For each of 8 crystals of space group Imm2, the volume per atom, density, formation energy and density of states near the Fermi level were calculated using PBE as implemented in VASP 6.6.1, and the results are collected in the following table.

```
crystal       volume per atom (Å³)  density (g/cm³)  formation energy (eV/atom)  DOS within 0.2 eV of the Fermi level (states/eV per atom)
TiSnAs2Te2                   24.22              6.5                     -0.2544                                                        0.6
TiNbWN3                      10.22              9.9                     -0.8762                                                        0.5
In2Ag2Au3Sn2                 23.72              9.9                     -0.1224                                                        0.4
In3SbPN                      25.33              5.6                      0.1224                                                        0.2
V2GaIn2Sb5                   32.46              5.2                      0.1828                                                        0.4
Ta2AsP                       16.75             11.6                     -0.7313                                                        0.1
MoSi2C3                      11.35              4.6                      0.2186                                                        0.4
PtW3Si5                      14.20             11.5                     -0.1544                                                        0.5
```

Across the table, the density is highest for Ta2AsP (11.6 g/cm³) and lowest for MoSi2C3 (4.6 g/cm³). On the whole, the formation energy tends to be lower where the density is higher.

In2Ag2Au3Sn2 and TiSnAs2Te2 depart from this trend: In2Ag2Au3Sn2 has the higher density (9.9 g/cm³ against 6.5 g/cm³), yet its formation energy is higher (-0.1224 eV/atom against -0.2544 eV/atom). A similar density does not imply a similar formation energy: Ta2AsP and PtW3Si5 have a density of 11.6 g/cm³ and 11.5 g/cm³ respectively, whereas their formation energies are -0.7313 eV/atom and -0.1544 eV/atom. The densities reported here may be slightly low, as PBE usually yields volumes a little larger than measured.